**Calculated minimum direct gap and ionisation energy for films with (0001) faces**

The numbers below are calculated, not measured: minimum direct gap and ionisation energy for 9 films with (0001) faces, obtained with PBE+D3(BJ) in VASP 6.6.1. Before these calculations, the structures had been relaxed with a different method, PBEsol.

```
crystal       crystal structure    film  minimum direct gap (eV)  ionisation energy (eV)
CO2(0001)                P3_121   7.7 Å                    5.596                     9.2
SiO2(0001)               P3_221  10.9 Å                    3.850                     8.3
GeO2(0001)               P3_221   7.6 Å                    2.741                     8.2
SnO2(0001)               P3_221  10.4 Å                    1.785                     7.3
Al2O3(0001)                R-3c   8.7 Å                    4.841                     6.7
MgSnO3(0001)                R-3  18.8 Å                    3.022                     6.1
Si3N4(0001)              P6_3/m   4.4 Å                    1.334                     5.8
Sn3N4(0001)              P6_3/m   6.9 Å                    0.239                     5.2
Bi2O3(0001)                R-3c   6.9 Å                    2.131                     4.0
```

As a rough rule, crystals with a larger minimum direct gap here also tend to have a higher ionisation energy, though not in every case. Compare Al2O3(0001) with GeO2(0001). Although Al2O3(0001) has the larger minimum direct gap, 4.841 eV against 2.741 eV, its ionisation energy of 6.7 eV is lower than that of GeO2(0001), 8.2 eV. If you sort by minimum direct gap, CO2(0001) comes out on top with 5.596 eV and Sn3N4(0001) at the bottom with 0.239 eV. Splitting the table helps here: 3 crystals contain tin, with a mean minimum direct gap of 1.682 eV, while the others average 3.416 eV.